In what follows, 6 crystals of three elements are compared by their formation energy, maximum zone-centre phonon frequency without LO shift and minimum optical phonon frequency, all calculated with PET-OMAD-S in UPET.

| crystal | formation energy (eV/atom) | max. phonon at Γ, no LO shift (cm⁻¹) | min. optical phonon at Γ (cm⁻¹) |
|---|---|---|---|
| Sc2H2C (I-4m2) | −0.2190 | 1592.92 | 187.5 |
| Si4GeC5 (P3m1) | −0.1319 | 893.15 | 128.9 |
| AlIn5P6 (P-4m2) | −0.2561 | 406.67 | 48.1 |
| CuAu2Sn3 (P-3m1) | −0.1686 | 211.07 | 32.8 |
| TiAgPd2 (Heusler) | −0.3692 | 195.88 | 131.9 |
| KHgAs (P6_3/mmc) | −0.3612 | 167.44 | 31.0 |

The formation energy ranges from −0.3692 eV/atom for TiAgPd2 to −0.1319 eV/atom for Si4GeC5. Crystals with a higher maximum zone-centre phonon frequency without LO shift mostly have a higher formation energy as well. Against this tendency, Sc2H2C has a higher maximum zone-centre phonon frequency without LO shift than Si4GeC5 (1592.92 cm⁻¹ against 893.15 cm⁻¹) but a lower formation energy (−0.2190 eV/atom against −0.1319 eV/atom).